### Summary of change in volume per atom and substitution energy in iron-doped crystals

PET-OMat-S calculations in UPET 0.3.1 give the change in volume per atom and substitution energy shown below for 9 iron-doped crystals.

```
crystal  crystal structure                                                              defect  change in volume (%)  substitution energy (eV)
CoNi2S4           I4_1/amd                                          Fe-doped, cell of 28 atoms                 -0.08                       0.0
Al3CuPt               P3m1  Fe-doped, +2% biaxial strain in the (0001) plane, cell of 45 atoms                 -0.43                       1.5
CoPtSi2             Pmc2_1                                          Fe-doped, cell of 32 atoms                  0.02                       0.3
Mn2AlB2               Cmmm                                          Fe-doped, cell of 25 atoms                 -0.04                       0.4
TaW5Mo2                 Pm                                          Fe-doped, cell of 32 atoms                 -0.81                       1.0
CeIr2          cubic Laves                                          Fe-doped, cell of 24 atoms                 -0.74                       0.8
AlNi                P4/mmm   Fe-doped, −1% biaxial strain in the (001) plane, cell of 32 atoms                 -0.02                       0.7
MnAl12                Im-3                                          Fe-doped, cell of 52 atoms                 -0.16                       0.2
Ta2VB6                R-3m                                          Fe-doped, cell of 36 atoms                  0.05                       2.0
```

The highest substitution energy belongs to Fe-doped Ta2VB6 (2.0 eV), the lowest to Fe-doped CoNi2S4 (0.0 eV). The change in volume per atom and the substitution energy show no clear relation in this table. The energies given are for neutral defects and for exchange of atoms with the pure elements.